Calculated electron affinity, band gap and ionisation energy for films with (11-20) faces

The table below lists the electron affinity, band gap and ionisation energy of 8 films with (11-20) faces, all of which I calculated with vdW-DF-cx in SIESTA. The structures used here had been relaxed beforehand with r2SCAN, not with the method of the calculations themselves.

| crystal | crystal structure | film | electron affinity (eV) | band gap (eV) | ionisation energy (eV) |
|---|---|---|---|---|---|
| Al2GaIn2As5(11-20) | R3m | 6.2 Å | 4.6 | 0.50 | 5.113 |
| GaInP2(11-20) | P3m1 | 6.0 Å | 4.3 | 1.10 | 5.425 |
| InP(11-20) | wurtzite | 6.3 Å | 4.2 | 1.29 | 5.472 |
| Al4SbAs2P(11-20) | P3m1 | 10.2 Å | 3.8 | 1.15 | 4.907 |
| GaBN2(11-20) | P3m1 | 4.3 Å | 3.7 | 1.46 | 5.183 |
| MgZnSeS(11-20) | R3m | 8.0 Å | 3.3 | 2.81 | 6.096 |
| SiGeSn(11-20) | P3m1 | 4.2 Å, H-capped | 2.9 | 1.99 | 4.916 |
| ScAl3N4(11-20) | P3m1 | 8.0 Å | 2.3 | 2.54 | 4.861 |

The largest band gap in the table belongs to MgZnSeS(11-20) (2.81 eV), the smallest to Al2GaIn2As5(11-20) (0.50 eV). Where one crystal has a larger electron affinity than another, its band gap is usually smaller. The band gap of InP(11-20) is larger than that of Al4SbAs2P(11-20) (1.29 eV against 1.15 eV), even though InP(11-20) has the larger electron affinity (4.2 eV against 3.8 eV). The 3 crystals that contain indium have a mean band gap of 0.96 eV. The others average 1.99 eV.